The table below lists the elastic constant C11, elastic constant C44 and density of 9 crystals that contain sulfur, calculated with SevenNet-0 in SevenNet 0.13.0.

```
crystal            C11 (GPa)  C44 (GPa)  density (g/cm³)
Cd2TeS (P3m1)             52        9.3             5.13
Cu7HgTe2S6 (P3m1)         80        9.7             5.59
ScAgS2 (P3m1)             89       11.2             4.27
Zn2Hg2SeS3 (P3m1)         73       11.3             6.04
ZnBeS2 (R-3m)            170       14.7             3.99
Zn7HgTe2S6 (P3m1)         85       16.6             4.93
CdS (zinc blende)         58       17.9             4.57
Mg2SeS (R-3m)            114       29.2             3.41
BeS (wurtzite)           173       43.9             2.35
```

The density ranges from 2.35 g/cm³ for BeS up to 6.04 g/cm³ for Zn2Hg2SeS3. As a rule, the elastic constant C11 goes down as the density goes up, though not in every case. Cu7HgTe2S6 and CdS go against this: Cu7HgTe2S6 has a density of 5.59 g/cm³ and CdS one of 4.57 g/cm³, but the elastic constant C11 is 80 GPa for Cu7HgTe2S6 and 58 GPa for CdS, so that of Cu7HgTe2S6 is higher.